**Reflectance at 589 nm and extinction coefficient at 193 nm for a set of crystals that contain silicon**

The values of reflectance at 589 nm and extinction coefficient at 193 nm below were calculated, not measured. They cover 6 crystals that contain silicon and were obtained with LAK in VASP.

| crystal | reflectance at 589 nm (%) | extinction coefficient at 193 nm |
|---|---|---|
| SiO2 (P3_221) | 4.5 | 0.0 |
| Hf5Si3 (P6_3/mcm) | 51.8 | 2.1 |
| MgSiO3 (Cmcm) | 7.2 | 0.0 |
| CuSiAsS (R3m) | 29.1 | 2.0 |
| ZnSiO3 (R3c) | 9.2 | 0.2 |
| Ti5Si3 (P6_3/mcm) | 57.4 | 2.1 |

For the 3 crystals that contain oxygen, the mean extinction coefficient at 193 nm is 0.1. For the rest it is 2.1. Sorting by the reflectance at 589 nm roughly sorts the crystals by the extinction coefficient at 193 nm as well, in the same direction.